Computed Young's modulus, elastic constant C12 and density for crystals of space group F-43m that contain rhenium

I calculated the Young's modulus, elastic constant C12 and density of 6 crystals of space group F-43m that contain rhenium with PET-OMat-S in UPET 0.3.1, and the table below lists the results.

| crystal | Young's modulus (GPa) | C12 (GPa) | density (g/cm³) |
|---|---|---|---|
| ReTeS | 106.46 | 50 | 8.79 |
| ErAg4Re | 90.05 | 82 | 11.47 |
| BaSrMgReO6 | 174.32 | 90 | 6.69 |
| LuAlNiRe | 111.08 | 109 | 11.64 |
| ErNi4Re | 123.01 | 127 | 12.07 |
| TaReW2 | 352.73 | 183 | 18.73 |

As a rough rule, a higher Young's modulus comes with a higher elastic constant C12 in these crystals. I note ReTeS as an exception. Against ErAg4Re, it has the higher Young's modulus (106.46 GPa against 90.05 GPa), while its elastic constant C12 is lower (50 GPa against 82 GPa). I get the lowest Young's modulus for ErAg4Re (90.05 GPa) and the highest Young's modulus for TaReW2 (352.73 GPa).